## The band gaps of crystals of space group R3m that contain selenium

For 9 crystals of space group R3m that contain selenium, we calculated the band gaps with PBE, using FLEUR. The results are collected in the table below. All structures were taken from an earlier relaxation with PBE+D3(BJ). The mean atomic mass is not produced by the calculations but is fixed by the formula.

| crystal | mean atomic mass (u) | band gap (eV) |
|---|---|---|
| GaSe | 74 | 0.776 |
| MoSe2 | 85 | 0.744 |
| Bi2Sb2Se3S3 | 99 | 0.324 |
| ScAsTeSe2 | 81 | 0.278 |
| ScInTeSe2 | 89 | 0.267 |
| NbSe2 | 84 | 0.000 |
| BiSbSe3 | 114 | 0.000 |
| InTlSe3 | 111 | 0.000 |
| InSbTe2Se | 114 | 0.000 |

- The band gap and the mean atomic mass largely run against each other here: a larger band gap usually comes with a lower mean atomic mass.
- One departure concerns Bi2Sb2Se3S3 and NbSe2. With 0.324 eV, Bi2Sb2Se3S3 has a larger band gap than NbSe2 with 0.000 eV, but its mean atomic mass is higher: 99 u compared with 84 u.
- The tendency also fails for MoSe2 compared with ScAsTeSe2. The band gap of MoSe2 is larger (0.744 eV against 0.278 eV), and yet its mean atomic mass is higher than that of ScAsTeSe2 (85 u against 81 u).
- Splitting the table, we find a mean band gap of 0.089 eV for the 3 crystals that contain indium and of 0.354 eV for all others.